This table gives computed band gap and effective electron mass for 8 crystals that contain potassium. The calculations used LDA (VWN) as implemented in FLEUR MaX-R8.1. The geometries come from an earlier relaxation with r2SCAN. Unlike the other columns, the mean atomic mass comes from the formula.

| crystal | mean atomic mass (u) | band gap (eV) | electron mass (mₑ) |
|---|---|---|---|
| K2NaRhF6 (Fm-3m) | 31.8 | 1.8 | 1.778 |
| KLaTi2O6 (Fm-3m) | 37.0 | 1.7 | 0.554 |
| KScTi2O6 (Fm-3m) | 27.6 | 1.1 | 0.539 |
| K2O (antifluorite) | 31.4 | 1.7 | 0.378 |
| K2Se (antifluorite) | 52.4 | 1.9 | 0.302 |
| KTi2BiO6 (Fm-3m) | 44.0 | 1.4 | 0.284 |
| K2Te (antifluorite) | 68.6 | 1.9 | 0.282 |
| K4AgAuBi2 (C2/m) | 109.9 | 0.8 | 0.197 |

The table gives no clear link between the band gap and the effective electron mass. Band gaps calculated with LDA (VWN) are usually smaller than measured ones.